Here we collect 16 point defects in crystals that contain oxygen. For each one the table gives the maximum gap near the Fermi level and maximum atomic spin moment, calculated with WC using SIESTA 5.4.2. The crystal structures had been relaxed with PBEsol before these calculations.

| crystal | crystal structure | defect | max. gap near the Fermi level (eV) | max. spin moment of an atom (μB) |
|---|---|---|---|---|
| Fe2Se3O9 | P6_3/m | Fe vacancy, cell of 27 atoms | 0.519 | 3.8 |
| HfTi2VO8 | P2/m | O vacancy (next to 2 Ti and 1 V), cell of 23 atoms | 1.700 | 1.7 |
| Li2TaNbO6 | R3 | Re-doped, cell of 40 atoms | 1.876 | 1.1 |
| Si2GeO6 | C2 | Ge vacancy, cell of 35 atoms | 3.480 | 0.9 |
| SnSiO4 | P-42_1m | Nb-doped, cell of 24 atoms | 1.720 | 0.8 |
| Zr3HfO8 | Amm2 | Zr vacancy (site 1 of 2), cell of 23 atoms | 3.001 | 0.7 |
| ZrHf3O8 | Amm2 | Hf vacancy (site 1 of 2), cell of 23 atoms | 3.061 | 0.7 |
| LiNbO3 | R-3 | Mo-doped, cell of 40 atoms | 2.772 | 0.6 |
| HfSi3O8 | C2/m | 12.5% N | 2.298 | 0.6 |
| LiTaO3 | Cmcm | Sn-doped, cell of 30 atoms | 2.834 | 0.6 |
| HfTi3O8 | Cmmm | Ti vacancy (site 1 of 2), cell of 23 atoms | 2.070 | 0.5 |
| CaCO3 | R-3c | Li interstitial, cell of 41 atoms | 2.688 | 0.4 |
| LuAl3O6 | R3 | Lu vacancy, cell of 39 atoms | 4.819 | 0.4 |
| Zn2GeSnO6 | R3 | Sn vacancy, cell of 39 atoms | 1.530 | 0.4 |
| MgZnSi2O6 | R3 | Sb-doped, cell of 40 atoms | 2.793 | 0.3 |
| Si3GeO8 | Immm | Bi-doped, cell of 48 atoms | 1.876 | 0.2 |

We do not see any clear link between maximum atomic spin moment and maximum gap near the Fermi level for these crystals. The maximum atomic spin moment ranges from 0.2 μB for Bi-doped Si3GeO8 up to 3.8 μB for the Fe vacancy in Fe2Se3O9.